# Ionisation energy, band gap and electron affinity for films that contain oxygen

6 films that contain oxygen, ionisation energy, band gap and electron affinity. All values calculated with PBE+D4 in CP2K 2026.2. Structures: relaxed with PBEsol prior to these calculations.

| crystal | crystal structure | film | ionisation energy (eV) | band gap (eV) | electron affinity (eV) |
|---|---|---|---|---|---|
| SrO(001) | rock salt | 7.7 Å | 3.537 | 2.541 | 1.00 |
| AlBiO3(11-20) | R3c | 10.7 Å | 5.964 | 2.155 | 3.81 |
| SiO2(0001) | P3_221 | 9.1 Å | 8.435 | 3.987 | 4.45 |
| Si2N2O(010) | Cmc2_1 | 5.5 Å | 6.385 | 2.633 | 3.75 |
| Ag2O(111) | Pn-3m | 5.4 Å | 5.381 | 0.710 | 4.67 |
| Ca4P2O(100) | I4/mmm | 4.5 Å | 3.025 | 1.221 | 1.80 |

Crystals with a higher ionisation energy mostly have a larger band gap as well. Compare AlBiO3(11-20) and SrO(001): ionisation energy 5.964 eV against 3.537 eV, band gap 2.155 eV against 2.541 eV. Here the higher ionisation energy comes with a band gap that is smaller. Ionisation energy: maximum 8.435 eV (SiO2(0001)), minimum 3.025 eV (Ca4P2O(100)).